## Crystals that contain selenium: band gap and formation energy

The values below are calculated, not measured. They give the band gap and formation energy of 7 crystals that contain selenium, from r2SCAN runs in GPAW 26.7.0. Unlike the other columns, the mean atomic mass follows directly from the formula.

```
crystal,band gap (eV),mean atomic mass (u),formation energy (eV/atom)
GeSe (CsCl type),0.000,75.80,0.297
BaSrH3Se6N (P-62c),0.265,59.65,-0.571
Pb2TeSe (Pm),0.776,155.24,-0.574
Ta2Se5 (C2/c),0.201,108.11,-0.672
MgZn3Cd4Te5Se3 (Pm),1.153,96.56,-0.703
Zn4TeSe2S (P-42m),1.587,72.39,-0.788
ZnCd5Se4S2 (R3),1.317,83.95,-0.792
```

The table shows a trend. When the band gap is larger, the formation energy is mostly lower. Ta2Se5 and BaSrH3Se6N are a counterexample. With 0.265 eV against 0.201 eV, BaSrH3Se6N has the larger band gap. But its formation energy is higher: -0.571 eV/atom, against -0.672 eV/atom for Ta2Se5.